# Crystals of space group C2/m: calculated minimum direct gaps

For 15 crystals of space group C2/m, the minimum direct gaps were calculated with r2SCAN+D3(BJ), using VASP. The results are given in the following table. The calculations used structures that had previously been relaxed with PBE+D3(BJ). The mean atomic mass given in the table was not a result of the calculations but followed directly from the chemical formula.

```
crystal   minimum direct gap (eV)  mean atomic mass (u)
Mg2ZnCl6                    5.510                    36
ZnCdCl4                     4.499                    53
ZnCd2Cl6                    4.421                    56
MgZnH4O4                    3.938                    16
CaCdBr4                     3.647                    79
Mg2SnBr6                    3.188                    72
AgBiCl4                     1.974                    76
InS                         1.840                    73
InSe                        1.402                    97
Sn3Se2S4                    1.348                    71
Sb2S3                       1.134                    68
CuBiCl4                     0.870                    69
InBiSe3                     0.630                   112
As2Te3                      0.569                   107
InTe                        0.467                   121
```

The minimum direct gap and the mean atomic mass tended to move in opposite directions: where the minimum direct gap was larger, the mean atomic mass was usually lower. A comparison of CaCdBr4 and Sb2S3 gave a contrary result: CaCdBr4 had a larger minimum direct gap (3.647 eV, against 1.134 eV for Sb2S3), but its mean atomic mass was higher (79 u, against 68 u). The tendency was also broken by AgBiCl4, whose minimum direct gap of 1.974 eV was larger than the 0.870 eV of CuBiCl4, even though its mean atomic mass was higher, at 76 u compared with 69 u for CuBiCl4. Of the crystals in the table, Mg2ZnCl6 had the largest minimum direct gap, at 5.510 eV, and InTe the smallest, at 0.467 eV.